**Calculated density and band gap for crystals of space group Fm-3m**

The table lists density and band gap for 7 crystals of space group Fm-3m. All values were calculated with PBE in the unnamed plane-wave code.

| crystal | density (g/cm³) | band gap (eV) |
|---|---|---|
| MnGa3 | 6.41 | 0.00 |
| CsOsC3N3 | 4.67 | 2.41 |
| Rb2FeCuF6 | 4.29 | 1.55 |
| Ba2CeSnO6 | 6.47 | 2.69 |
| Na3SbF6 | 2.95 | 3.34 |
| Ta3Cr | 14.85 | 0.00 |
| Ta | 14.02 | 0.00 |

A larger band gap mostly goes with a lower density in this table. An example that breaks the trend is Ba2CeSnO6, whose band gap of 2.69 eV is larger than the 1.55 eV of Rb2FeCuF6, but whose density of 6.47 g/cm³ is higher than the 4.29 g/cm³ of Rb2FeCuF6.

PBE usually gives volumes slightly larger than measured. Densities are then slightly too low. Whether each crystal can be made is not shown by calculations like these. Some may exist only on paper.